## Ionisation energy, band gap and electron affinity in a set of films with (10-10) faces

For this part of the report we calculated the ionisation energy, band gap and electron affinity of 7 films with (10-10) faces using r2SCAN+rVV10 in VASP, and the results are collected in the table. Before these calculations, the crystal structures had been relaxed with r2SCAN.

| crystal | crystal structure | film | ionisation energy (eV) | band gap (eV) | electron affinity (eV) |
|---|---|---|---|---|---|
| Mg4PBr5(10-10) | P-62m | 20.4 Å | 5.7 | 2.7 | 2.990 |
| ScAl2GaO6(10-10) | P-3m1 | 10.9 Å | 6.3 | 3.0 | 3.300 |
| CdTe(10-10) | wurtzite | 4.0 Å | 5.6 | 2.1 | 3.444 |
| SiGe(10-10) | P6_3mc | 13.6 Å, H-capped | 4.5 | 0.8 | 3.673 |
| GaSb(10-10) | wurtzite | 15.2 Å | 4.6 | 0.6 | 4.032 |
| InAs(10-10) | wurtzite | 14.9 Å | 5.1 | 0.7 | 4.407 |
| HgSe(10-10) | P3_121 | 13.5 Å | 6.0 | 1.3 | 4.716 |

Most of the time, the crystals whose band gap is larger are the ones whose electron affinity is smaller. HgSe(10-10) and GaSb(10-10) depart from this pattern. The band gap is larger for HgSe(10-10) (1.3 eV) than for GaSb(10-10) (0.6 eV), yet the electron affinity of HgSe(10-10), at 4.716 eV, is larger than the 4.032 eV found for GaSb(10-10). Of all the crystals in the table, HgSe(10-10) has the largest electron affinity (4.716 eV) and Mg4PBr5(10-10) the smallest (2.990 eV).